Computed band gap and effective electron mass for a set of crystals that contain zirconium

The following table collects band gap and effective electron mass for 10 crystals that contain zirconium. These are calculated values, obtained with SCAN using VASP 6.6.1. These calculations start from structures that had been relaxed with PBEsol, not with the method used for the values themselves. We should keep in mind that the mean atomic mass is taken from the formula. It is not a calculated result.

```
crystal	band gap (eV)	electron mass (mₑ)	mean atomic mass (u)
Zr3Sn3N8 (R-3m)	0.419	0.168	52.99
Sr2ZrPbO6 (Pmm2)	1.296	0.296	56.97
BaSrZrTiO6 (Pmmm)	2.747	0.641	46.00
Zr2HfGeO8 (Amm2)	2.959	0.613	46.80
KYZr2O6 (P4/mmm)	3.258	0.537	40.64
Ca2ZrTiO6 (P4mm)	3.491	0.821	31.52
ZrTiO4 (P2_1/m)	3.515	1.335	33.85
SrZrAl2O6 (R32)	4.002	1.441	32.88
La2Zr2O7 (Fd-3m)	4.417	1.050	52.02
ZrHfO4 (I4_1/a)	4.818	0.861	55.62
```

There is a tendency in the table for the band gap to be larger where the effective electron mass is larger. BaSrZrTiO6 and KYZr2O6 are one example that goes against this tendency. BaSrZrTiO6 has the larger effective electron mass (0.641 mₑ against 0.537 mₑ), but its band gap is smaller: 2.747 eV against 3.258 eV.

ZrTiO4 and ZrHfO4 also go against the tendency. ZrTiO4 has the larger effective electron mass of the two, 1.335 mₑ compared with 0.861 mₑ, but its band gap of 3.515 eV is smaller than the 4.818 eV of ZrHfO4. Among the crystals in the table, SrZrAl2O6 has the largest effective electron mass (1.441 mₑ), and Zr3Sn3N8 has the smallest effective electron mass (0.168 mₑ).